Calculations with rMS-RPBEl in VASP 6.6.1 gave the density of states near the Fermi level, Fermi velocity, net spin moment per atom and degree of spin polarisation near the Fermi level shown here for 7 crystals that contain cobalt. All structures had been relaxed with PBEsol before these calculations.

| crystal | structure | DOS within 0.2 eV of the Fermi level (states/eV per atom) | mean Fermi velocity (×10⁵ m/s) | net moment per atom (μB) | degree of spin polarisation (%) |
|---|---|---|---|---|---|
| FeCoNiPt | Pmmm | 0.43 | 4.84 | 1.4 | 17.93 |
| FeCoPdPt | Pmmm | 0.43 | 5.22 | 1.4 | 15.76 |
| Co2NiRh | Pmm2 | 0.74 | 3.51 | 1.3 | 34.23 |
| Fe2CoGe | F-43m | 0.42 | 4.11 | 1.3 | 38.48 |
| CoPd | Pmma | 0.71 | 3.69 | 1.2 | 62.33 |
| AlCoCuRu | P4mm | 0.90 | 2.89 | 0.5 | 44.33 |
| TiCo | CsCl type | 0.64 | 4.26 | 0.4 | 64.44 |

The density of states near the Fermi level is highest for AlCoCuRu (0.90 states/eV per atom) and lowest for Fe2CoGe (0.42 states/eV per atom). The table shows a tendency for the Fermi velocity to be lower in crystals whose density of states near the Fermi level is higher. The tendency does not hold in every case. Compare FeCoNiPt and Fe2CoGe: the former has the higher density of states near the Fermi level (0.43 states/eV per atom against 0.42 states/eV per atom), but its Fermi velocity is higher (4.84 ×10⁵ m/s against 4.11 ×10⁵ m/s). The 3 crystals that contain iron have a mean density of states near the Fermi level of 0.43 states/eV per atom, the remaining ones a mean of 0.75 states/eV per atom.